Calculated longitudinal speed of sound and minimum optical phonon frequency for crystals that contain yttrium

Below are 10 crystals that contain yttrium. For each, longitudinal speed of sound and minimum optical phonon frequency were computed with r2SCAN in the unnamed code.

| crystal | structure | longitudinal speed of sound (km/s) | min. optical phonon at Γ (cm⁻¹) |
|---|---|---|---|
| YPt3 | Cu3Au type | 4.22 | 118.26 |
| LaYTa2O8 | C2 | 5.62 | 107.90 |
| Y2HfGeO7 | Cm | 5.62 | 99.59 |
| Lu5Y2GaN8 | P4/mmm | 6.13 | −222.08 |
| YGa2InO6 | P-3m1 | 6.94 | 94.28 |
| Y3InN4 | I4/mmm | 7.06 | 116.41 |
| LuYAl2O6 | Imm2 | 7.19 | 79.82 |
| YSc2In2N5 | Imm2 | 7.39 | 102.80 |
| YAlO3 | cubic perovskite | 8.86 | −64.78 |
| YSc2N3 | P-3m1 | 8.93 | 148.64 |

Here the minimum optical phonon frequency of a crystal does not help to predict its longitudinal speed of sound. The highest minimum optical phonon frequency belongs to YSc2N3 (148.64 cm⁻¹), and the lowest minimum optical phonon frequency to Lu5Y2GaN8 (−222.08 cm⁻¹). Where the table gives a negative frequency, that mode is imaginary. So the structure is not stable in the form shown.